In this exercise we examine 8 sheets that contain zirconium. The table reports their band gap and interlayer binding energy, each calculated with PBE+D3(BJ) as implemented in VASP 6.6.1.

\begin{tabular}{lrrr}
\hline
crystal & form & band gap (eV) & binding energy of the two layers (J/m²) \\
\hline
ZrTe2 & turned 180°, Te over a deeper Te & 0.00 & 0.474 \\
ZrSeS & parallel, Se over Se & 0.52 & 0.404 \\
ZrTiBr2 & parallel, Br over Ti & 0.00 & 0.369 \\
ZrCl & turned 180°, Cl over Zr & 0.00 & 0.321 \\
ZrTeSe & parallel, Se over Te & 0.00 & 0.300 \\
ZrAsBr & turned 180°, As over Br & 1.21 & 0.267 \\
ZrS2 & parallel, S over S & 0.99 & 0.266 \\
ZrBrN & turned 180°, Br over Br & 1.56 & 0.230 \\
\hline
\end{tabular}

The interlayer binding energy is highest for ZrTe2, which reaches 0.474 J/m², and lowest for ZrBrN, which has 0.230 J/m². A general tendency may be observed here: the larger the band gap, the lower, as a rule, the interlayer binding energy. One exception is ZrSeS. Its band gap of 0.52 eV exceeds the 0.00 eV of ZrTeSe, while its interlayer binding energy, at 0.404 J/m², is higher than that of ZrTeSe, at 0.300 J/m².